## Computed longitudinal speed of sound, formation energy and bulk modulus for crystals that contain oxygen

For 11 crystals that contain oxygen we calculated the longitudinal speed of sound, formation energy and bulk modulus with SevenNet-l3i5+D3(BJ), using SevenNet 0.13.0. The results are collected in the table below. The mean atomic mass is not a calculated quantity but follows directly from the chemical formula. It should be borne in mind that some of these crystals are purely hypothetical, and calculations of this type do not reveal which of them can be made.

```
crystal      structure  longitudinal speed of sound (km/s)  formation energy (eV/atom)  mean atomic mass (u)  bulk modulus (GPa)
TaAlPb2O6       P4/mmm                               5.686                       -2.27                  71.8                 179
Si2GeSnO8           Pm                               8.816                       -2.14                  31.3                 244
BaSrSO             R3m                               4.551                       -2.41                  68.3                  57
ZnSn2O3           Cmm2                               2.961                       -1.23                  58.5                  30
ScIn3O6            R32                               6.207                       -2.12                  48.5                 162
ZrHfTiSnO8          P2                               6.298                       -2.89                  47.0                 174
HfO2            P2_1/c                               5.540                       -3.63                  70.2                 185
Na2PbO2     P2_12_12_1                               2.853                       -1.34                  57.0                  23
Lu3YO6              Pm                               4.807                       -3.68                  71.0                 151
Ag2C2SN2O           Pm                               2.479                        0.01                  39.5                  16
BaSrSn2O4         P2_1                               3.524                       -2.09                  65.8                  44
```

Broadly speaking, the bulk modulus follows the longitudinal speed of sound: where one is higher, the other is usually higher. This tendency is not without exceptions. ScIn3O6 has a higher longitudinal speed of sound than HfO2 (6.207 km/s against 5.540 km/s), yet its bulk modulus is lower (162 GPa against 185 GPa). At 244 GPa, the bulk modulus of Si2GeSnO8 is the highest in the set. The lowest value, 16 GPa, belongs to Ag2C2SN2O.